For 13 crystals that contain sulfur, the table gives mean nearest-neighbour distance and band gap. The values come from PBE calculations that I run in SIESTA. No calculation goes into the mean atomic mass. The formula fixes it.

| crystal | structure | mean atomic mass (u) | mean nearest-neighbour distance (Å) | band gap (eV) |
|---|---|---|---|---|
| Pb6SeS5 | C2/m | 124 | 3.01 | 0.5 |
| CsLiS | P6_3/mmc | 57 | 2.88 | 2.4 |
| Sr2SO | P4/mmm | 56 | 2.86 | 2.2 |
| Zr3HfS8 | C2/c | 59 | 2.53 | 0.9 |
| HfVS4 | P-4m2 | 60 | 2.49 | 0.0 |
| Nb2Mo2Se3S3 | Pm | 71 | 2.48 | 0.0 |
| ZnCr2S4 | spinel | 43 | 2.39 | 0.2 |
| Cu2ZnSnS4 | I-42m | 55 | 2.35 | 0.0 |
| CdCu3Se2S2 | P3m1 | 66 | 2.34 | 0.0 |
| MgCu3SeS3 | Pm | 49 | 2.31 | 0.0 |
| MgS2 | C2/m | 29 | 2.29 | 0.9 |
| CaMnSO | Pmmm | 36 | 2.26 | 0.0 |
| FeCo8Se3S5 | I4mm | 54 | 2.23 | 0.0 |

FeCo8Se3S5 has the smallest mean nearest-neighbour distance, 2.23 Å, and Pb6SeS5 the largest, 3.01 Å. The mean nearest-neighbour distance and the mean atomic mass mostly go together. A larger mean nearest-neighbour distance usually comes with a higher mean atomic mass. CsLiS and Nb2Mo2Se3S3 go against this: CsLiS has the larger mean nearest-neighbour distance (2.88 Å against 2.48 Å), yet its mean atomic mass is lower, 57 u against 71 u. Another exception comes from Sr2SO and CdCu3Se2S2. The mean nearest-neighbour distance of Sr2SO is larger, at 2.86 Å compared with 2.34 Å for CdCu3Se2S2, but Sr2SO still shows a mean atomic mass of 56 u, which is lower than the 66 u of CdCu3Se2S2.